The Young's modulus, elastic constant C13 and density of crystals that contain germanium

This table gives the Young's modulus, elastic constant C13 and density of 9 crystals that contain germanium. The figures were calculated, using SevenNet-l3i5 within SevenNet 0.13.0.

```
crystal     structure  Young's modulus (GPa)  C13 (GPa)  density (g/cm³)
NiIrGe       P6_3/mmc                    158        183            13.66
FeRhGe          P-62m                    116        158             8.86
Ga2CdGeN4         I-4                    200        134             6.25
ZrGe2SnO6      P4/mmm                    149         95             5.51
LaIrGe         I4_1md                     54         93             9.65
Ge3N4          P6_3/m                    190         85             5.12
Cd2AuPtGe2       R-3m                     21         45             9.63
Si5Ge7           P3m1                     87         41             4.02
Si5GeSn2         P3m1                     76         33             3.81
```

The highest elastic constant C13 in the table belongs to NiIrGe, at 183 GPa, and the lowest to Si5GeSn2, at 33 GPa. There is a tendency, rather than a strict rule, for a higher density to accompany a higher elastic constant C13. Compare Cd2AuPtGe2 with ZrGe2SnO6. The density is 9.63 g/cm³ for Cd2AuPtGe2 and 5.51 g/cm³ for ZrGe2SnO6, so Cd2AuPtGe2 has the higher density, but its elastic constant C13 is lower: 45 GPa against 95 GPa. Another counter-example is given by LaIrGe and FeRhGe. Although LaIrGe has a higher density (9.65 g/cm³, against 8.86 g/cm³ for FeRhGe), its elastic constant C13 of 93 GPa is lower than the 158 GPa found for FeRhGe.